The table below lists the band gap and lattice parameter a of 7 crystals of space group P-3m1 that contain bismuth, which I calculated with LDA in GPAW.

```
crystal    band gap (eV)   a (Å)
LaSc2BiO6            1.4  3.6467
Bi2SbS3              0.0  4.3694
Bi2SbSe3             0.0  4.4816
CaMg2Bi2             0.6  4.6751
Bi2SbTe3             0.0  4.6988
BaMg2Bi2             0.7  4.8027
BaCa2Bi2             1.0  5.1651
```

I could not identify a clear trend linking the band gaps to the lattice parameters a in this set. The lattice parameter a rises steadily as one element is replaced by the next heavier member of its group (Bi2SbS3 4.3694 Å, Bi2SbSe3 4.4816 Å, Bi2SbTe3 4.6988 Å).